## Crystals of space group F-43m and their calculated band gap, mean nearest-neighbour distance and formation energy

For 10 crystals of space group F-43m, we calculated the band gap, mean nearest-neighbour distance and formation energy with r2SCAN, using VASP. The results are collected in the table below.

```
crystal	band gap (eV)	mean nearest-neighbour distance (Å)	formation energy (eV/atom)
BaLiLaTeO6	3.999	2.1149	-2.56
NaCaHfNbO6	3.016	2.1499	-3.19
BaCaZrHfO6	3.982	2.2348	-3.60
Mg2SeS	3.479	2.4861	-1.55
Ni2CuAg	0.000	2.5296	0.27
CsRbPtCl6	2.196	2.6172	-1.49
LiZnAuSn	0.000	2.8294	-0.24
LiCdPtSn	0.000	2.8341	-0.51
AuHg2Bi	0.000	3.1522	0.21
K2AuBi	0.000	3.3433	-0.29
```

Among these crystals, Ni2CuAg has the highest formation energy, 0.27 eV/atom, and BaCaZrHfO6 the lowest, -3.60 eV/atom. A larger band gap is mostly accompanied by a lower formation energy in this set, though not in every case. Compared with NaCaHfNbO6, BaLiLaTeO6 has a larger band gap (3.999 eV versus 3.016 eV) but a formation energy that is higher (-2.56 eV/atom versus -3.19 eV/atom), contrary to the general tendency. The 3 crystals that contain oxygen have a mean formation energy of -3.12 eV/atom, the others one of -0.51 eV/atom.